For 9 crystals that contain nickel I computed the net spin moments per atom with PBEsol. The calculations were carried out in SIESTA, and the table summarizes the results. I took the crystal structures from earlier relaxations performed with r2SCAN. The mean atomic mass column requires no calculation, as it is determined by the formula of each crystal.

```
crystal      structure  mean atomic mass (u)  net moment per atom (μB)
Sr3Ni2O5          Immm                  46.0                       0.1
ScNiO3            R-3c                  30.3                       0.1
In2NiF4         I4/mmm                  52.0                       0.3
RbNiCl3       P6_3/mmc                  50.1                       0.4
Fe2NiCu4Pt        Amm2                  77.5                       0.9
Fe4NiCu2Pt        Amm2                  75.5                       1.5
Fe6NiPt          P-6m2                  73.6                       2.2
MnFe2Ni           P4mm                  56.3                       2.3
Mn4Fe8Co3Ni       I4mm                  56.4                       2.3
```

On the whole, the net spin moment per atom rises with the mean atomic mass: where the mean atomic mass is higher, the net spin moment per atom is mostly larger too. The trend breaks down for Fe2NiCu4Pt relative to MnFe2Ni. Its mean atomic mass is higher, at 77.5 u against 56.3 u, but its net spin moment per atom is smaller, at 0.9 μB against 2.3 μB. Of the crystals in the table, 5 contain iron. Their net spin moment per atom averages 1.8 μB, against 0.2 μB for all others.